## Tellurium-doped crystals: change in volume per atom, distance to the site's neighbours and substitution energy

All values in the table were calculated with LDA using the unnamed code. They cover the change in volume per atom, distance to the site's neighbours and substitution energy of 7 tellurium-doped crystals.

| crystal | crystal structure | defect | change in volume (%) | mean distance to neighbours (Å) | substitution energy (eV) |
|---|---|---|---|---|---|
| Na3ClO | Pm-3m | Te-doped, cell of 40 atoms | 1.95 | 3.13 | 3.174 |
| Hg2AsI | R3m | Te-doped, cell of 28 atoms | −1.01 | 2.83 | 0.226 |
| Ga2BiAs | R3m | Te-doped, cell of 52 atoms | 1.50 | 2.75 | 0.222 |
| Mg4P2Se | P4/mmm | Te-doped, cell of 28 atoms | 2.35 | 2.74 | 1.439 |
| Ti2Se3S | P3m1 | Te-doped, cell of 24 atoms | 1.79 | 2.72 | 0.680 |
| NbPbS2 | P6_3/mmc | Te-doped, cell of 32 atoms | 1.89 | 2.71 | 1.715 |
| W2Se3S | P3m1 | Te-doped, cell of 24 atoms | 1.80 | 2.69 | 0.891 |

Across the table, substitution energy and change in volume per atom largely rise together. The trend does not hold for Te-doped Na3ClO compared with Te-doped Mg4P2Se. With a substitution energy of 3.174 eV against 1.439 eV, Te-doped Na3ClO still has the smaller change in volume per atom, 1.95 % against 2.35 %. Te-doped Hg2AsI and Te-doped Ga2BiAs have nearly the same substitution energy (0.226 eV and 0.222 eV) but clearly different changes in volume per atom (−1.01 % and 1.50 %). Te-doped Mg4P2Se has the largest change in volume per atom in the table (2.35 %), and Te-doped Hg2AsI has the smallest change in volume per atom (−1.01 %). The energies refer to neutral defects and to atoms taken from or given to the pure elements.